The table covers 7 films with (110) faces. Each row gives the band gap, electron affinity and ionisation energy as calculated with vdW-DF in SIESTA. These runs start from structures that had already been relaxed with PBE.

| crystal | crystal structure | film | band gap (eV) | electron affinity (eV) | ionisation energy (eV) |
|---|---|---|---|---|---|
| BiVO4(110) | I4_1/amd | 10.5 Å | 2.513 | 5.06 | 7.573 |
| V2Cd2O7(110) | C2/m | 16.6 Å | 2.565 | 4.60 | 7.170 |
| GaN(110) | zinc blende | 6.4 Å | 1.581 | 4.25 | 5.835 |
| AgGaS2(110) | I-42d | 8.2 Å | 1.759 | 4.19 | 5.952 |
| Li3As(110) | Fm-3m | 10.8 Å | 1.108 | 2.80 | 3.905 |
| SiC(110) | zinc blende | 4.6 Å, H-capped | 3.088 | 2.45 | 5.535 |
| Ba2CaMoO6(110) | Fm-3m | 6.0 Å | 2.464 | 2.13 | 4.596 |

The ionisation energy ranges from 3.905 eV for Li3As(110) up to 7.573 eV for BiVO4(110). There is a tendency for the ionisation energy to be higher where the electron affinity is larger. The trend breaks for GaN(110) and AgGaS2(110). Although GaN(110) has the larger electron affinity of the two (4.25 eV and 4.19 eV), its ionisation energy is lower, at 5.835 eV against 5.952 eV. Of these crystals, 3 contain oxygen. Their mean ionisation energy is 6.446 eV, while the others have a mean of 5.307 eV.